Table of lattice parameter a, elastic constant C44 and shear modulus for crystals of space group R3m that contain selenium

For 20 crystals of space group R3m that contain selenium, the lattice parameter a, elastic constant C44 and shear modulus were calculated with SevenNet-0+D3(BJ), using SevenNet, and are collected in the table below.

```
crystal        a (Å)  C44 (GPa)  shear modulus (GPa)
Mg2Zn3Cd2Se7  4.1367         13                15.48
MnCdSe2       4.2447          9                10.38
Zn5Te2Se2S    4.0754         16                18.32
ScSb3Te3Se3   4.0483          9                11.24
In2Sb2Te5Se   4.2062          7                 7.18
Al4TeSeS2     3.6940          7                12.08
InSb3Te4Se2   4.1676          9                 8.87
GaInTeSe      4.0346          5                 8.56
Bi3SbSe6      4.1224         17                15.18
ScSbTeSe2     3.9819         15                17.70
BiSbTeSe2     4.1807         19                14.95
Zn2Cd2SeS3    3.9858         13                17.31
InSe          4.0249          3                 7.16
SbAsTeSe2     4.0117         19                11.55
BiSb3Te3Se3   4.1668         12                11.92
Al2SeS        3.5997          5                13.28
AlHgAsSe      4.1104         16                18.27
Sb2As2Te5Se   4.0963         11                 9.62
ZnAlAsSe      4.0012         22                25.71
MgCdSe2       4.2623         14                15.20
```

- In this table, the shear modulus and the lattice parameter a show no clear relation to each other.
- The lattice parameter a ranges from 3.5997 Å for Al2SeS to 4.2623 Å for MgCdSe2.
- Averaged over the 4 crystals that contain sulfur, the lattice parameter a comes to 3.8387 Å, compared with 4.1123 Å for the rest.